Listed below are 16 point defects in crystals that contain mercury with their maximum shift of a host atom and maximum gap near the Fermi level. These are calculated values, obtained with PBEsol in Quantum ESPRESSO.

| crystal | crystal structure | defect | max. shift of a host atom (Å) | max. gap near the Fermi level (eV) |
|---|---|---|---|---|
| CdHg3Se4 | P-42m | Cd interstitial, −0.5% biaxial strain in the (001) plane, cell of 33 atoms | 3.03 | 0.3 |
| CdHg3Te4 | P-43m | Te vacancy, cell of 31 atoms | 0.88 | 0.3 |
| Cd5HgS6 | P3m1 | Hg-on-Cd antisite (site 3 of 5), cell of 36 atoms | 0.03 | 0.5 |
| CsHgF3 | P4/mmm | Hg vacancy, −1.2% biaxial strain in the (001) plane, cell of 29 atoms | 0.30 | 1.6 |
| Al3InHg2Se8 | C2 | Se vacancy (site 1 of 4), cell of 27 atoms | 1.49 | 1.3 |
| ZnHgS2 | P6_3mc | S vacancy (next to 1 Hg and 3 Zn), cell of 31 atoms | 1.53 | 0.6 |
| Zn2HgTe2Se | I-4m2 | Zn vacancy, cell of 29 atoms | 0.34 | 0.3 |
| MgCdHgTe3 | Imm2 | Te vacancy (next to 2 Cd and 2 Mg), cell of 29 atoms | 0.90 | 0.9 |
| Zn4HgSe2S3 | R3m | Se-on-S antisite (site 3 of 3), cell of 30 atoms | 0.10 | 0.2 |
| Cd3HgSeS3 | P3m1 | Hg vacancy, cell of 31 atoms | 0.26 | 0.6 |
| Cd3Hg2Te3Se2 | R3m | Se vacancy (next to 1 Cd and 3 Hg), cell of 29 atoms | 1.38 | 0.4 |
| CdHgS2 | P-4m2 | Hg-on-S antisite, cell of 32 atoms | 0.43 | 0.6 |
| CdHg2Te3 | P3m1 | Te vacancy (next to 1 Cd and 3 Hg), cell of 23 atoms | 3.86 | 0.3 |
| Cd2HgS3 | I-4m2 | Hg interstitial, +1% biaxial strain in the (001) plane, cell of 31 atoms | 1.17 | 0.5 |
| TiHg4GeSe8 | C2 | Hg vacancy (site 2 of 3), cell of 27 atoms | 1.36 | 0.6 |
| Cd2HgTe3 | I-4m2 | Cd interstitial, cell of 31 atoms | 2.74 | 0.5 |

In this table, the maximum gap near the Fermi level and the maximum shift of a host atom do not appear to be related in any clear way.